Here we look at 7 tantalum vacancies. Their maximum atomic spin moment and defect formation energy, as listed below, are results of calculations with PBEsol, performed in GPAW 26.7.0.

| crystal | crystal structure | defect | max. spin moment of an atom (μB) | defect formation energy (eV) |
|---|---|---|---|---|
| CaTaFe4 | F-43m | Ta vacancy, cell of 23 atoms | 1.683 | 1.79 |
| TaCo3 | Cu3Au type | Ta vacancy, cell of 31 atoms | 1.047 | 3.57 |
| TaCo2 | R-3m | Ta vacancy, +1% biaxial strain in the (111) plane, cell of 23 atoms | 0.633 | 2.27 |
| Na3TaS4 | P-43m | Ta vacancy, cell of 31 atoms | 0.631 | 9.32 |
| TaFeSb | I-4m2 | Ta vacancy, −0.5% biaxial strain in the (001) plane, cell of 23 atoms | 0.310 | 3.29 |
| KTaO3 | cubic perovskite | Ta vacancy, cell of 34 atoms | 0.288 | 18.66 |
| LuScTa2O8 | P2 | Ta vacancy (site 1 of 2), cell of 23 atoms | 0.152 | 15.26 |

- In most cases, a crystal whose maximum atomic spin moment is larger has a defect formation energy that is lower.
- The trend does not hold for the Ta vacancy in TaCo3 and the Ta vacancy in TaCo2. Although the maximum atomic spin moment of the Ta vacancy in TaCo3 is larger (1.047 μB compared with 0.633 μB), its defect formation energy of 3.57 eV is higher than the 2.27 eV of the Ta vacancy in TaCo2.
- Among these crystals, the maximum atomic spin moment is largest for the Ta vacancy in CaTaFe4 and smallest for the Ta vacancy in LuScTa2O8, with values of 1.683 μB and 0.152 μB respectively.
- The crystals the Ta vacancy in TaCo2 and the Ta vacancy in Na3TaS4 agree closely in maximum atomic spin moment (0.633 μB against 0.631 μB) but differ markedly in defect formation energy (2.27 eV against 9.32 eV).